**Shear modulus, basal-plane product of resistivity and mean free path and basal-plane Drude plasma energy of crystals of space group P4/mmm**

In this section we look at 9 crystals of space group P4/mmm, whose shear modulus, basal-plane product of resistivity and mean free path and basal-plane Drude plasma energy were calculated with PBE in GPAW and are given in the table below.

```
crystal,shear modulus (GPa),basal-plane product of resistivity and mean free path (×10⁻¹⁶ Ω m²),basal-plane Drude plasma energy (eV)
AgAu,27.09,8.8,8.555
CuAu,35.19,8.4,8.039
CuIr,71.37,4.1,7.884
AgPt,41.69,7.1,7.392
ZnPd,48.96,15.3,6.040
ZnNi,62.97,13.4,5.335
HfTiC2,176.75,26.4,3.443
ZrTiC2,166.73,28.0,3.242
ZrHfC2,172.83,31.8,3.162
```

We can see a general tendency here: where the basal-plane Drude plasma energy is higher, the shear modulus is mostly lower. CuIr is one case that doesn't fit. Its basal-plane Drude plasma energy of 7.884 eV is higher than the 6.040 eV of ZnPd. Its shear modulus of 71.37 GPa is higher than the 48.96 GPa of ZnPd.